The table holds 16 crystals that contain cadmium with their bulk modulus, band gap and density, all calculated with vdW-DF-C09 using SIESTA.

| crystal | bulk modulus (GPa) | band gap (eV) | density (g/cm³) |
|---|---|---|---|
| CdSb2 (Pna2_1) | 43 | 0.657 | 5.6 |
| CsKCdSe2 (P-4m2) | 27 | 0.794 | 4.2 |
| CdAg2S2 (P-3m1) | 90 | 0.000 | 6.8 |
| HfCd2 (cubic Laves) | 111 | 0.000 | 11.0 |
| CdMoSiO6 (P312) | 149 | 1.720 | 5.5 |
| CdCl2 (CdI2 type) | 26 | 3.552 | 4.2 |
| Cd2Si (antifluorite) | 66 | 0.000 | 6.4 |
| CdSe (zinc blende) | 53 | 0.589 | 5.5 |
| CdCl2 (R-3m) | 26 | 3.440 | 4.2 |
| CdAg (CsCl type) | 103 | 0.000 | 10.1 |
| MgCdH4O4 (C2/m) | 65 | 2.341 | 3.9 |
| MgCd2Cl6 (P-31m) | 26 | 3.817 | 3.6 |
| Nb6InCd (Pm-3) | 168 | 0.000 | 9.0 |
| Ca4ZnCdN4 (Cmmm) | 88 | 0.284 | 4.0 |
| CdH2O2 (P-3m1) | 62 | 1.524 | 5.1 |
| MgCdAg2 (Heusler) | 86 | 0.000 | 8.1 |

Taking only the 3 crystals that contain chlorine, I get a mean band gap of 3.603 eV. The others give 0.608 eV. The band gap and the density tend to move in opposite directions in this table, although a few rows break the pattern. CdMoSiO6 and Ca4ZnCdN4 do not fit the trend: band gap 1.720 eV against 0.284 eV, yet density 5.5 g/cm³ against 4.0 g/cm³, so the density of CdMoSiO6 is higher.